The table lists the band gaps of 11 crystals that contain selenium, calculated with PBEsol+D3(BJ) in GPAW 26.7.0. The crystal structures come from an earlier relaxation with r2SCAN. The calculations do not produce the mean atomic mass. It follows from the formula.

```
crystal,structure,band gap (eV),mean atomic mass (u)
Sr2Cu2SeSF2,P4mm,1.3,56.4
Hg3SeS2,Cm,0.0,124.1
SiSe2,C222_1,1.9,62.0
ZnCd3SeS3,Pm,1.0,72.2
Cu2ZnSnSe4,I-42m,0.0,78.4
Zn2SeS,Pmn2_1,1.5,60.4
Ga2CuAgSe4,Aem2,0.0,78.3
Zn2SeS,Pm,1.4,60.4
Zn3Se2S,Imm2,1.4,64.4
BiSbSe3,Immm,0.0,113.5
Cu2HgSiTeSeS2,Cm,0.3,78.3
```

As a rule, the band gap is smaller where the mean atomic mass is higher. SiSe2 runs against this tendency: its mean atomic mass is higher than that of Sr2Cu2SeSF2 (62.0 u against 56.4 u), yet its band gap is larger (1.9 eV against 1.3 eV).